## Calculated values: maximum atomic spin moment, density, density of states near the Fermi level and degree of spin polarisation near the Fermi level of crystals of space group P-31m

In the following table, 6 crystals of space group P-31m are compared by their maximum atomic spin moment, density, density of states near the Fermi level and degree of spin polarisation near the Fermi level, as calculated with r2SCAN in the unnamed code.

```
crystal  max. spin moment of an atom (μB)  density (g/cm³)  DOS within 0.2 eV of the Fermi level (states/eV per atom)  degree of spin polarisation (%)
Fe7Ni2                               2.96              8.0                                                      0.584                             55.8
Mn2N                                 2.51              6.9                                                      0.399                              5.5
Mn2ZnO6                              2.35              5.2                                                      0.411                            100.0
Co7Ni2                               2.01              9.2                                                      0.894                             71.0
CaCo2O6                              1.08              4.2                                                      0.548                            100.0
Ni2Rh7                               0.93             11.7                                                      1.302                              5.4
```

At 11.7 g/cm³, Ni2Rh7 has the highest density in the table, and CaCo2O6, at 4.2 g/cm³, has the lowest. Crystals with a higher density generally have a higher density of states near the Fermi level as well. The tendency does not hold for Mn2N and CaCo2O6: Mn2N has the higher density of the two, 6.9 g/cm³ against 4.2 g/cm³, but its density of states near the Fermi level, 0.399 states/eV per atom, is lower than that of CaCo2O6, 0.548 states/eV per atom. Taken as a group, the 3 crystals that contain nickel average 9.6 g/cm³ in density. The others average 5.4 g/cm³.